The table below collects the density of states near the Fermi level and work function for 6 films that contain rhodium. Every value comes from an optB88-vdW calculation carried out in CP2K 2026.2. The calculations start from crystal structures that had previously been relaxed with r2SCAN.

\begin{tabular}{lrrrr}
\hline
crystal & crystal structure & film & DOS within 0.2 eV of the Fermi level (states/eV per atom) & work function (eV) \\
\hline
RhPb2(101) & I4/mcm & 4.4 Å & 0.832 & 4.183 \\
NbRh(110) & P4/mmm & 10.0 Å & 1.006 & 4.547 \\
RhSn(001) & P2\_13 & 10.3 Å & 0.531 & 4.642 \\
TaAl5Rh4(110) & P4/mmm & 8.3 Å & 0.485 & 4.873 \\
Al2RhIr(110) & P4/mmm & 6.3 Å & 0.466 & 5.189 \\
RhRu2(001) & C2/m & 18.4 Å & 1.107 & 5.296 \\
\hline
\end{tabular}

In this table, the density of states near the Fermi level and the work function show no clear relation to each other. The density of states near the Fermi level is highest for RhRu2(001), with 1.107 states/eV per atom, and lowest for Al2RhIr(110), with 0.466 states/eV per atom.